The table lists the electron affinity, ionisation energy and minimum direct gap of 18 films with (110) faces, calculated with HSE06 in VASP 6.6.1. These calculations use structures previously relaxed with PBE.

| crystal | crystal structure | film | electron affinity (eV) | ionisation energy (eV) | minimum direct gap (eV) |
|---|---|---|---|---|---|
| YSc2AlN4(110) | – | 10 Å, Al at the surface | 3.7 | 5.174 | 1.46 |
| ZnSnSb2(110) | I-42d | 6.8 Å | 4.6 | 4.912 | 0.82 |
| BaTe(110) | rock salt | 7.5 Å | 2.5 | 4.041 | 1.57 |
| GaP(110) | zinc blende | 11.7 Å | 3.9 | 5.774 | 2.52 |
| HgCdSe2(110) | Pmn2_1 | 11.4 Å | 4.5 | 6.034 | 1.49 |
| Si(110) | diamond | 9.7 Å, H-capped | 3.4 | 5.133 | 1.74 |
| AlAs(110) | zinc blende | 8.1 Å | 4.0 | 5.846 | 2.40 |
| Ge2N2O(110) | Imm2 | 11.8 Å | 4.7 | 7.698 | 3.15 |
| HfSiO4(110) | F-43m | 5.9 Å | 2.8 | 8.896 | 6.13 |
| In2AsP(110) | – | 8 Å, As at the surface | 3.6 | 5.345 | 1.74 |
| ScAlN2(110) | P4/mmm | 4.3 Å | 2.1 | 4.188 | 2.04 |
| RbKAu2(110) | Heusler | 14.5 Å | 2.8 | 3.449 | 0.76 |
| GaSb(110) | zinc blende | 8.8 Å | 3.8 | 4.922 | 1.52 |
| Pb2ClOF(110) | Cmme | 10.6 Å | 2.6 | 6.354 | 3.76 |
| SnS2(110) | Pa-3 | 4.5 Å | 4.1 | 6.614 | 2.60 |
| In2Ge2O7(110) | C2/m | 16.0 Å | 5.5 | 8.590 | 3.31 |
| MgZnO2(110) | P4/mmm | 8.6 Å | 2.9 | 5.639 | 4.05 |
| RuOsAs4(110) | P2/m | 5.3 Å | 4.3 | 4.848 | 0.96 |

The largest minimum direct gap in the table belongs to HfSiO4(110), 6.13 eV, the smallest to RbKAu2(110), 0.76 eV. As a rule, where the minimum direct gap is larger, the ionisation energy is higher too. Against this tendency, ScAlN2(110) has a larger minimum direct gap than YSc2AlN4(110) (2.04 eV against 1.46 eV) and yet a lower ionisation energy (4.188 eV against 5.174 eV). MgZnO2(110) is a further exception: its minimum direct gap is larger than that of SnS2(110) (4.05 eV against 2.60 eV), yet its ionisation energy is lower (5.639 eV against 6.614 eV). The 5 crystals that contain oxygen have a mean minimum direct gap of 4.08 eV, the others one of 1.66 eV.